Calculated elastic constant C13, minimum optical phonon frequency and bulk modulus for crystals that contain germanium

Here are the elastic constant C13, minimum optical phonon frequency and bulk modulus I got for 10 crystals that contain germanium. All values were calculated in the unnamed code with HSE06.

| crystal | C13 (GPa) | min. optical phonon at Γ (cm⁻¹) | bulk modulus (GPa) |
|---|---|---|---|
| CdGeSe2 (P4/mmm) | 28.8 | −121 | 66 |
| SrZnCuGe2 (I-4m2) | 39.6 | 62 | 68 |
| SrCuAuGe2 (I-4m2) | 55.6 | 40 | 77 |
| SrCuPdGe2 (I-4m2) | 64.3 | 47 | 81 |
| ZrNiGe2 (P4/nmm) | 107.8 | 97 | 127 |
| AlCo2Ge2 (P-3m1) | 114.4 | 158 | 156 |
| HfTaGe (I4/mmm) | 101.0 | 96 | 169 |
| VRuGe (P-6m2) | 69.1 | 80 | 234 |
| TaRuGe (P-6m2) | 103.4 | 120 | 246 |
| RuMoGe (P-6m2) | 93.7 | 106 | 266 |

Of all the crystals in the table, AlCo2Ge2 came out with the highest minimum optical phonon frequency, 158 cm⁻¹, while CdGeSe2 came out with the lowest minimum optical phonon frequency, −121 cm⁻¹. Crystals with a higher minimum optical phonon frequency mostly had a higher elastic constant C13 as well. This did not hold for SrZnCuGe2 compared with SrCuAuGe2. With a higher minimum optical phonon frequency of 62 cm⁻¹ against 40 cm⁻¹, SrZnCuGe2 still had a lower elastic constant C13, 39.6 GPa against 55.6 GPa. The table of phonon frequencies used negative values to mark imaginary frequencies. A structure with one of these was not stable as it stood.